A comparison of maximum zone-centre phonon frequency without LO shift and longitudinal speed of sound across crystals of space group Cm that contain tin

Using SevenNet-0 in SevenNet 0.13.0, I worked out the maximum zone-centre phonon frequency without LO shift and longitudinal speed of sound for 16 crystals of space group Cm that contain tin, and these calculated values make up the table below.

<table>
<tr><th>crystal</th><th>max. phonon at Γ, no LO shift (cm⁻¹)</th><th>longitudinal speed of sound (km/s)</th></tr>
<tr><td>Si5Sn7</td><td>414.4</td><td>3.773</td></tr>
<tr><td>Si5Ge3SnC3</td><td>725.7</td><td>5.716</td></tr>
<tr><td>HfGeSn2O8</td><td>764.5</td><td>5.808</td></tr>
<tr><td>Si3GeSn6</td><td>403.0</td><td>3.804</td></tr>
<tr><td>Sn4Se3S5</td><td>269.6</td><td>3.240</td></tr>
<tr><td>Ni3Sn2Bi2</td><td>180.2</td><td>3.301</td></tr>
<tr><td>Si5Ge3Sn2</td><td>410.5</td><td>4.565</td></tr>
<tr><td>In2GeSnO7</td><td>871.3</td><td>5.170</td></tr>
<tr><td>Hf2Sn2SeS7</td><td>298.7</td><td>3.347</td></tr>
<tr><td>SnPb2SeS2</td><td>218.7</td><td>2.917</td></tr>
<tr><td>MgSn4Se2S3</td><td>228.1</td><td>3.723</td></tr>
<tr><td>Si4Ge5Sn</td><td>335.1</td><td>4.760</td></tr>
<tr><td>Si2Sn3</td><td>419.3</td><td>3.948</td></tr>
<tr><td>Ba3Al2SnO8</td><td>717.5</td><td>4.687</td></tr>
<tr><td>SiGe8Sn</td><td>314.1</td><td>3.593</td></tr>
<tr><td>Ge11Sn</td><td>202.6</td><td>3.275</td></tr>
</table>

The data suggest that the longitudinal speed of sound tends to increase with the maximum zone-centre phonon frequency without LO shift, even if not every crystal follows this. Si5Sn7 goes against this. Its maximum zone-centre phonon frequency without LO shift is higher than that of Si4Ge5Sn (414.4 cm⁻¹ against 335.1 cm⁻¹), yet its longitudinal speed of sound is lower (3.773 km/s against 4.760 km/s). Averaged over the 3 crystals that contain oxygen, the maximum zone-centre phonon frequency without LO shift is 784.4 cm⁻¹, compared with 340.0 cm⁻¹ for the rest.